**Calculated effective electron mass and band gap of crystals of three elements**

The calculations cover 7 crystals of three elements. They were run with PBE in CP2K 2026.2. The table collects the resulting effective electron mass and band gap. The crystal structures were relaxed beforehand with PBEsol. The mean atomic mass follows from the formula, not from the calculations.

```
crystal  structure  electron mass (mₑ)  mean atomic mass (u)  band gap (eV)
Zr2SiN4       Imma               0.363                    38           0.77
AlHO2         Pnma               0.399                    15           6.00
HfSiC2      P6_3mc               0.506                    58           1.07
Hf3SnO8       Amm2               0.542                    65           3.04
HfSi2O6         C2               0.554                    37           5.26
KCr3O8        C2/m               1.121                    27           0.54
YNbO4          P-1               1.648                    41           3.28
```

The largest band gap in the table is that of AlHO2. The smallest is that of KCr3O8. For these crystals, the mean atomic mass and the band gap appear unrelated.